This table covers 18 films that contain tellurium. The columns give mean nearest-neighbour distance and work function, calculated with PBEsol in GPAW 26.7.0.

| crystal | crystal structure | film | mean nearest-neighbour distance (Å) | work function (eV) |
|---|---|---|---|---|
| CoCuTe4(001) | P2_1/c | 6.3 Å | 2.52 | 4.7 |
| ReTe2(001) | – | 13 Å, Te at the surface | 2.62 | 4.6 |
| Ga2TeSe(11-20) | R-3m | 5.9 Å | 2.71 | 4.7 |
| ScInBiTe3(10-10) | – | 8 Å, Sc at the surface | 2.88 | 4.9 |
| Ge2TeS(10-10) | – | 7 Å, S at the surface | 2.67 | 4.8 |
| Pb3Te2Se(10-10) | P-3m1 | 3.9 Å | 2.90 | 4.1 |
| MnTe(110) | – | 10 Å, Mn at the surface | 2.72 | 4.0 |
| NiTe2(10-10) | – | 10 Å, Te at the surface | 2.50 | 4.8 |
| ScCoTe(110) | half-Heusler | 6.3 Å | 2.49 | 3.6 |
| InPbTe2(110) | P4/mmm | 6.3 Å | 3.00 | 4.2 |
| TeSe(110) | P4/mmm | 11.5 Å | 2.84 | 4.9 |
| FeTe2(010) | Pnnm | 12.3 Å | 2.50 | 4.8 |
| PtTe(10-11) | R-3m | 6.8 Å | 2.59 | 4.4 |
| CrFeTeSe(11-20) | P3m1 | 3.9 Å | 2.43 | 4.4 |
| Mn3Sn2Te5(110) | – | 10 Å, Sn at the surface | 2.77 | 3.9 |
| RbMo3Te3(0001) | P6_3/m | 6.9 Å | 2.79 | 4.1 |
| Ni3Te2Se(10-10) | – | 10 Å, Se at the surface | 2.53 | 5.1 |
| Mn3CrTe4(10-10) | P-3m1 | 3.6 Å | 2.75 | 4.4 |

The work function is largest for Ni3Te2Se(10-10) (5.1 eV) and smallest for ScCoTe(110) (3.6 eV). No clear link between the work function and the mean nearest-neighbour distance appears here.